Computed band gap and mean nearest-neighbour distance of single layers

SIESTA 5.4.2 calculations at the optB88-vdW level provide the band gap and mean nearest-neighbour distance listed here for 15 single layers.

```
crystal    band gap (eV)  mean nearest-neighbour distance (Å)
GaInO2              0.85                                2.067
FeS                 0.00                                2.188
YCI                 0.00                                2.267
FeCoPI              0.00                                2.278
VS2                 0.00                                2.371
TiSeS               0.00                                2.479
In2O                0.00                                2.489
ZrWSe2S2            0.00                                2.526
MoTeS               0.88                                2.558
Tl2O                1.12                                2.585
TiSe2               0.00                                2.586
WMoTe3S             0.00                                2.626
HfSe2               0.74                                2.689
ZrSe2               0.57                                2.710
CdSiTe2Se           0.00                                2.817
```

The largest mean nearest-neighbour distance in the table belongs to CdSiTe2Se (2.817 Å), the smallest to GaInO2 (2.067 Å). For this set of crystals, band gap and mean nearest-neighbour distance vary without any clear connection.